Computed electron affinity, surface energy and band gap of selected films that contain potassium

I calculated the electron affinity, surface energy and band gap for 7 films that contain potassium with PBE, using SIESTA 5.4.2, and list the results below.

```json
[
  {"crystal": "KClO3(100)", "crystal structure": "Pnma", "film": "20.7 Å", "electron affinity (eV)": 1.4, "surface energy (J/m²)": 0.115, "band gap (eV)": 5.0},
  {"crystal": "K2S3(100)", "crystal structure": "Cmc2_1", "film": "14.7 Å", "electron affinity (eV)": 3.0, "surface energy (J/m²)": 0.285, "band gap (eV)": 1.3},
  {"crystal": "K3BrCl2(11-20)", "crystal structure": "P-6m2", "film": "6.7 Å", "electron affinity (eV)": 0.9, "surface energy (J/m²)": 0.288, "band gap (eV)": 4.3},
  {"crystal": "RbKH2(11-20)", "crystal structure": "R-3m", "film": "6.2 Å", "electron affinity (eV)": 0.7, "surface energy (J/m²)": 0.323, "band gap (eV)": 2.1},
  {"crystal": "KScTeS(11-20)", "crystal structure": "R3m", "film": "8.1 Å", "electron affinity (eV)": 2.6, "surface energy (J/m²)": 0.371, "band gap (eV)": 1.6},
  {"crystal": "KLaPdO3(100)", "crystal structure": "C2/m", "film": "6.5 Å", "electron affinity (eV)": 2.3, "surface energy (J/m²)": 0.572, "band gap (eV)": 0.4},
  {"crystal": "KCrS2(11-20)", "crystal structure": "R-3m", "film": "7.2 Å", "electron affinity (eV)": 2.9, "surface energy (J/m²)": 0.579, "band gap (eV)": 0.2}
]
```

Where the surface energy is higher, the band gap tends to be smaller. The tendency does not hold for RbKH2(11-20) and K2S3(100). Although RbKH2(11-20) has the higher surface energy, 0.323 J/m² compared with 0.285 J/m², its band gap of 2.1 eV is larger than the 1.3 eV of K2S3(100). At the top end of band gap is KClO3(100) with 5.0 eV. At the bottom end is KCrS2(11-20) with 0.2 eV.